All values in the table are calculated. They cover the Young's modulus, band gap, volume per atom and density of 6 crystals that contain scandium and come from PBEsol runs in VASP.

| crystal | structure | Young's modulus (GPa) | band gap (eV) | volume per atom (Å³) | density (g/cm³) |
|---|---|---|---|---|---|
| ScAlGa2Se6 | R3 | 55.9 | 0.74 | 21.708 | 5.241 |
| ScAlRh2 | P4/mmm | 219.5 | 0.00 | 14.571 | 7.913 |
| Sc2BiSb | P4/mmm | 88.1 | 0.00 | 25.365 | 6.885 |
| ScAl3Ir4 | Im-3m | 294.5 | 0.00 | 14.041 | 13.227 |
| YScAg2 | P4/mmm | 79.1 | 0.00 | 21.197 | 6.847 |
| Sc2Al3Ni | P-3m1 | 96.1 | 0.00 | 16.265 | 3.906 |

The volume per atom generally runs against the Young's modulus: where one is higher, the other is usually smaller. The tendency does not hold for Sc2BiSb against ScAlGa2Se6: the Young's modulus is higher for Sc2BiSb (88.1 GPa against 55.9 GPa), whereas its volume per atom is larger (25.365 Å³ against 21.708 Å³). At the top end, ScAl3Ir4 reaches a Young's modulus of 294.5 GPa, and at the bottom end ScAlGa2Se6 has 55.9 GPa.